Minimum direct gaps of crystals that contain sulfur

This table holds the calculated minimum direct gaps of 10 crystals that contain sulfur. The calculations were done in GPAW at the PBE0@PBE level. All calculations start from structures relaxed beforehand with r2SCAN. The mean atomic mass is taken from the formula of each crystal rather than from the calculations.

```
crystal	structure	minimum direct gap (eV)	mean atomic mass (u)
Cd2HgTe2S	Imm2	1.46	118.78
Mg2ZnCdSeS3	Cm	3.74	50.19
Ag2GeS3	Cmc2_1	2.50	64.09
Zn4CdSe4S	Imm2	2.89	72.19
LaSO	Cmce	3.99	62.32
Mg6TeSO12	R-3	5.86	24.87
Zn3CdSe3S	R3m	2.82	72.19
ZnS	zinc blende	4.07	48.72
CaCdHg6S8	P-42m	1.67	100.78
Cd5HgS6	Cm	2.42	79.58
```

On the whole, a larger minimum direct gap tends to come with a lower mean atomic mass. Zn4CdSe4S and Ag2GeS3 go against this tendency. With a minimum direct gap of 2.89 eV, Zn4CdSe4S is above Ag2GeS3 (2.50 eV), while the mean atomic mass of Zn4CdSe4S, 72.19 u, is higher than that of Ag2GeS3, 64.09 u. The minimum direct gap is largest for Mg6TeSO12 (5.86 eV) and smallest for Cd2HgTe2S (1.46 eV). The mean minimum direct gap is 1.85 eV for the 3 crystals that contain mercury and 3.70 eV for all others.